The table lists the band gap, electron affinity and ionisation energy of 12 films with (001) faces that contain germanium. All values were calculated with r2SCAN in VASP. The atomic positions and cells were relaxed with PBE before this step.

```
crystal        crystal structure                     film  band gap (eV)  electron affinity (eV)  ionisation energy (eV)
Si2Ge(001)                  C2/c         16.2 Å, H-capped          0.835                   3.726                    4.56
Si3Ge(001)                  C2/m         20.0 Å, H-capped          1.000                   3.763                    4.76
Ge(001)                 P4_32_12         10.7 Å, H-capped          1.418                   3.848                    5.27
Ge3SeO5(001)                   –  11 Å, Se at the surface          1.619                   5.009                    6.63
Ge5Se2O8(001)                  –   9 Å, Se at the surface          1.562                   5.066                    6.63
Al4GeO8(001)                C2/m                   15.2 Å          2.472                   4.450                    6.92
Ge5S2O8(001)                   –    9 Å, S at the surface          1.889                   5.354                    7.24
GeO2(001)                 rutile                    7.3 Å          0.905                   6.556                    7.46
MgGeO3(001)                 C2/m                   11.9 Å          3.150                   4.371                    7.52
SiGeO4(001)                 P2/c                    7.0 Å          3.334                   4.287                    7.62
HfGeO4(001)               I4_1/a                    7.9 Å          4.002                   3.905                    7.91
GeSnO4(001)                 P2/c                    5.1 Å          3.194                   5.772                    8.97
```

In most cases a larger band gap goes with a higher ionisation energy. This is a tendency, not a law. Not every pair fits. For Ge3SeO5(001) the band gap is 1.619 eV and the ionisation energy is 6.63 eV. For GeO2(001) they are 0.905 eV and 7.46 eV. The ionisation energy of Ge3SeO5(001) is lower, although its band gap is larger. Of the crystals listed, 9 contain oxygen. Mean band gap: 2.459 eV. Mean for the remainder: 1.084 eV.